### Calculated outward shift of the neighbours and density of states near the Fermi level of point defects in crystals that contain tellurium

The table lists the outward shift of the neighbours and density of states near the Fermi level of 9 point defects in crystals that contain tellurium, calculated with PBEsol in the unnamed plane-wave code.

| crystal | crystal structure | defect | mean outward shift of neighbours (Å) | DOS within 0.4 eV of the Fermi level (states/eV per atom) |
|---|---|---|---|---|
| Ir3Te4Se4 | P-1 | Te-on-Ir antisite (site 1 of 3), cell of 33 atoms | 0.315 | 0.37 |
| PtTe2 | CdI2 type | Te-on-Pt antisite, cell of 27 atoms | 0.247 | 0.43 |
| Pt2TeSe2S | Cm | Te-on-Pt antisite (next to 1 S, 3 Se and 2 Te), cell of 36 atoms | 0.206 | 0.30 |
| In4Te3 | R-3m | In vacancy (next to 3 In and 3 Te), cell of 27 atoms | 0.036 | 0.42 |
| FeTe2 | Pnnm | Fe vacancy, cell of 23 atoms | 0.021 | 0.47 |
| PdTe | NiAs type | Pd vacancy, cell of 31 atoms | −0.025 | 0.50 |
| NbV2Te6 | C2/m | V vacancy, cell of 26 atoms | −0.091 | 0.66 |
| CuBiTeO | P4/nmm | Cu-on-Te antisite, cell of 32 atoms | −0.209 | 0.22 |
| Cu2SiTe3 | Imm2 | Si-on-Te antisite (next to 2 Cu and 2 Si), cell of 30 atoms | −0.236 | 0.29 |

No clear link between outward shift of the neighbours and density of states near the Fermi level appears here. Of all entries, the V vacancy in NbV2Te6 has the highest density of states near the Fermi level, at 0.66 states/eV per atom, and the Cu-on-Te antisite in CuBiTeO the lowest, at 0.22 states/eV per atom.